### Table of band gap on the k-point mesh and maximum atomic spin moment for crystals that contain indium

Listed below are the calculated band gap on the k-point mesh and maximum atomic spin moment of 8 crystals that contain indium. The calculations were done with r2SCAN in VASP 6.6.1. The geometries entering these calculations come from a prior relaxation with PBE+U. A gap below 0.1 eV counts as zero. Unlike the other columns, the mean atomic mass does not come from the calculations but simply from the formula. Not all of these crystals are necessarily possible to make. Calculations like these cannot settle that, and some are known only on paper.

| crystal | structure | gap on the k-point mesh (eV) | max. spin moment of an atom (μB) | mean atomic mass (u) |
|---|---|---|---|---|
| Cs2InNiF6 | Fm-3m | 0.0 | 1.65 | 55 |
| In2Ni2O5 | Cmcm | 0.0 | 1.63 | 47 |
| Sr2VInO5 | Ima2 | 0.3 | 1.83 | 47 |
| MnIn2O5 | Cmc2_1 | 0.6 | 2.96 | 46 |
| Mn2Ga2In2O9 | Pbam | 0.9 | 2.90 | 42 |
| CrInCo2O5 | P6_3/mmc | 0.4 | 3.05 | 41 |
| In2Fe4O9 | Pbam | 0.9 | 4.08 | 40 |
| ScMn3In2O9 | P-3c1 | 0.8 | 3.67 | 39 |

In most cases, a higher mean atomic mass goes together with a smaller maximum atomic spin moment. Cs2InNiF6 is an exception to this trend: its mean atomic mass is higher than that of In2Ni2O5 (55 u against 47 u), yet its maximum atomic spin moment is larger (1.65 μB against 1.63 μB). The maximum atomic spin moment is largest for In2Fe4O9 (4.08 μB) and smallest for In2Ni2O5 (1.63 μB).